This table gives calculated values of the lattice parameter a, elastic constant C12, elastic constant C11 and density for 7 crystals with the Heusler structure that contain iridium, with every calculation done in UPET at the PET-OMat-S level.

| crystal | a (Å) | C12 (GPa) | C11 (GPa) | density (g/cm³) |
|---|---|---|---|---|
| Al2CoIr | 5.8896 | 163 | 274.9 | 9.920 |
| TaAgIr2 | 6.3514 | 252 | 219.6 | 17.453 |
| LiAl2Ir | 6.0368 | 118 | 169.3 | 7.642 |
| GaCu2Ir | 5.9686 | 188 | 146.3 | 12.153 |
| LiGa2Ir | 6.1032 | 117 | 137.0 | 9.893 |
| NbCo2Ir | 6.0008 | 243 | 118.4 | 12.387 |
| LiIn2Ir | 6.5442 | 89 | 117.3 | 10.162 |

The two ends of the range of density are TaAgIr2, with the highest density of 17.453 g/cm³, and LiAl2Ir, with the lowest density of 7.642 g/cm³. There is a tendency in the table for a higher elastic constant C12 to go together with a higher density, even if not every crystal fits it. Not all crystals fit this pattern, as the case of LiAl2Ir and LiIn2Ir shows: the elastic constant C12 of LiAl2Ir is higher (118 GPa against 89 GPa), while its density is lower (7.642 g/cm³ against 10.162 g/cm³). The series LiAl2Ir 7.642 g/cm³, LiGa2Ir 9.893 g/cm³, LiIn2Ir 10.162 g/cm³ shows a steady rise in density as one element is replaced by the next one down its group.